Crystals of space group Cm that contain sulfur: band gap, density and mean nearest-neighbour distance

Here are band gap, density and mean nearest-neighbour distance for 14 crystals of space group Cm that contain sulfur. The calculations used r2SCAN and were carried out in VASP 6.6.1. The mean atomic mass is derived from the formula, not from the calculations.

\begin{tabular}{lrrrr}
\hline
crystal & band gap (eV) & density (g/cm³) & mean atomic mass (u) & mean nearest-neighbour distance (Å) \\
\hline
Hf2Si2SO7 & 3.88 & 6.4 & 46.43 & 1.74 \\
Na2TiZnSe3S & 0.95 & 3.7 & 53.52 & 2.50 \\
Na4TiZn2SnSe6S2 & 1.05 & 3.9 & 57.95 & 2.52 \\
Zn4CdSeS4 & 2.11 & 4.5 & 58.11 & 2.36 \\
ZnBeTeS & 2.12 & 4.7 & 58.51 & 2.27 \\
Sn4TeSe2S5 & 0.31 & 4.9 & 76.72 & 2.63 \\
GeAs2Te2S2 & 0.18 & 4.6 & 77.40 & 2.41 \\
Cd5PbS6 & 1.41 & 4.9 & 80.13 & 2.56 \\
HfCu2HgSeS3 & 0.71 & 6.4 & 85.17 & 2.37 \\
Hf2Pt2SeS7 & 0.80 & 6.8 & 87.54 & 2.44 \\
ZnCd3TeSe2S & 1.05 & 5.4 & 90.03 & 2.51 \\
Cd7Te5SeS & 0.93 & 5.6 & 109.71 & 2.72 \\
Hg5SeS4 & 0.00 & 7.5 & 121.02 & 2.58 \\
Hg2SeS & 0.00 & 7.6 & 128.05 & 2.60 \\
\hline
\end{tabular}

The 3 crystals that contain mercury have a mean band gap of 0.24 eV. The others have a mean of 1.34 eV. The band gaps mostly run against the mean atomic masses. A crystal with a higher mean atomic mass usually has a smaller band gap. ZnCd3TeSe2S and Sn4TeSe2S5 run against this tendency. The mean atomic mass of ZnCd3TeSe2S is higher, at 90.03 u against 76.72 u. Yet its band gap is larger, at 1.05 eV against 0.31 eV.